Crystals of four elements: effective electron mass, mean nearest-neighbour distance, longitudinal speed of sound and electronic permittivity

The table below gives the effective electron mass, mean nearest-neighbour distance, longitudinal speed of sound and electronic permittivity of 10 crystals of four elements, calculated with PBEsol in the unnamed code.

```
crystal             electron mass (mₑ)  mean nearest-neighbour distance (Å)  longitudinal speed of sound (km/s)  electronic relative permittivity
Sc2SiGeO7 (Cm)                    2.21                               1.7522                                7.67                              3.73
Mg2TiSnO6 (R3)                    0.78                               1.9722                                7.42                              4.43
Sc2SiSnO7 (Cm)                    0.61                               1.8204                                6.80                              3.78
Bi2IBrO2 (Pmn2_1)                 0.57                               2.4990                                2.69                              7.47
GeSn3Se2S6 (P1)                   0.28                               2.3581                                2.52                              6.42
Al2Au2SeS3 (C2)                   0.27                               2.3125                                3.52                              8.12
Li2Ga2Se3S (C2)                   0.25                               2.3651                                4.04                              5.78
Mg2CdSeS2 (Cmc2_1)                0.21                               2.4795                                4.72                              4.98
Mg2ZnCdTe4 (Pm)                   0.13                               2.7107                                3.50                              6.96
Mg2Zn2CdSe5 (Imm2)                0.13                               2.5146                                4.19                              6.25
```

Here electronic permittivity and longitudinal speed of sound tend to go in opposite directions: where the electronic permittivity is higher, the longitudinal speed of sound is mostly lower. Al2Au2SeS3 and GeSn3Se2S6 run against this: Al2Au2SeS3 has the higher electronic permittivity (8.12 against 6.42), yet its longitudinal speed of sound is higher (3.52 km/s against 2.52 km/s). The highest longitudinal speed of sound in the table belongs to Sc2SiGeO7, at 7.67 km/s, and the lowest to GeSn3Se2S6, at 2.52 km/s.